Crystals of two elements, with band gap, lattice thermal conductivity at 300 K and maximum zone-centre phonon frequency without LO shift

This table holds calculated band gap, lattice thermal conductivity at 300 K and maximum zone-centre phonon frequency without LO shift for 8 crystals of two elements. The method is r2SCAN+rVV10, and the program is the unnamed code. The mean atomic mass is read off the formula. It is not an output of the calculations.

| crystal | band gap (eV) | lattice thermal conductivity at 300 K (W/(m K)) | mean atomic mass (u) | max. phonon at Γ, no LO shift (cm⁻¹) |
|---|---|---|---|---|
| MoSe2 (P6_3/mmc) | 1.0 | 36 | 85 | 355.09 |
| BN (zinc blende) | 5.0 | 833 | 12 | 1046.61 |
| WTe2 (R3m) | 1.1 | 19 | 146 | 244.33 |
| MoTe2 (P6_3mc) | 1.0 | 17 | 117 | 293.78 |
| MoTe2 (R3m) | 0.9 | 18 | 117 | 289.42 |
| BN (wurtzite) | 5.7 | 666 | 12 | 1146.03 |
| WSe2 (P6_3/mmc) | 1.1 | 40 | 114 | 310.17 |
| WTe2 (P6_3/mmc) | 1.0 | 19 | 146 | 247.08 |

- Crystals with a higher mean atomic mass mostly have a lower maximum zone-centre phonon frequency without LO shift.
- Of the crystals here, 4 contain tellurium. The maximum zone-centre phonon frequency without LO shift averages 268.65 cm⁻¹ among them and 714.47 cm⁻¹ among the rest.
- The maximum zone-centre phonon frequency without LO shift ranges from 244.33 cm⁻¹ for WTe2 (R3m) up to 1146.03 cm⁻¹ for BN (wurtzite).